Calculated values of formation energy and elastic constant C11 are given for 11 crystals of two elements. All calculations were carried out in UPET at the PET-MAD-S 1.6 level.

```
crystal     structure  formation energy (eV/atom)  C11 (GPa)
YN          rock salt                      -2.010     308.99
NbP            I4_1md                      -1.107     290.44
Zr3C2           P-3m1                      -0.880     288.20
AlAs        rock salt                      -0.263     172.84
PbSe        rock salt                      -0.685     111.33
InSb         wurtzite                      -0.229      73.36
BaCl2        fluorite                      -2.981      52.79
LiAg        CsCl type                      -0.166      46.75
NaH         rock salt                      -0.256      44.80
LaMg        CsCl type                      -0.133      41.01
Ag2Pb    antifluorite                       0.325      37.32
```

Of the crystals listed, Ag2Pb has the highest formation energy, 0.325 eV/atom, and BaCl2 has the lowest formation energy, -2.981 eV/atom. In general, the formation energy is lower where the elastic constant C11 is higher. Compare Zr3C2 and BaCl2: the elastic constant C11 is higher for Zr3C2 (288.20 GPa against 52.79 GPa), whereas the formation energy of Zr3C2 is higher (-0.880 eV/atom against -2.981 eV/atom). This does not follow the tendency.